The data cover 11 crystals of two elements. Their minimum direct gaps were computed in VASP at the HSE06 level. The crystal structures had been relaxed with PBE+D3(BJ) before these calculations. Unlike the other columns, the mean atomic mass is fixed by the formula.

```
crystal    structure  minimum direct gap (eV)  mean atomic mass (u)
InN         wurtzite                    0.661                  64.4
CdO         P6_3/mmc                    0.955                  64.2
CdO      zinc blende                    0.999                  64.2
Li2As3          C2/m                    1.165                  47.7
SeBr4     P2_12_12_1                    2.223                  79.7
ZnSe     zinc blende                    2.444                  72.2
SnS2           I-42d                    2.636                  60.9
PbI2            R-3m                    2.925                 153.7
CrO3            Ama2                    3.443                  25.0
CdCl2           Ibam                    4.483                  61.1
BaCl2          P-62m                    5.846                  69.4
```

These data show no clear dependence of the mean atomic mass on the minimum direct gap. The largest minimum direct gap in the table belongs to BaCl2, at 5.846 eV. The smallest belongs to InN, at 0.661 eV.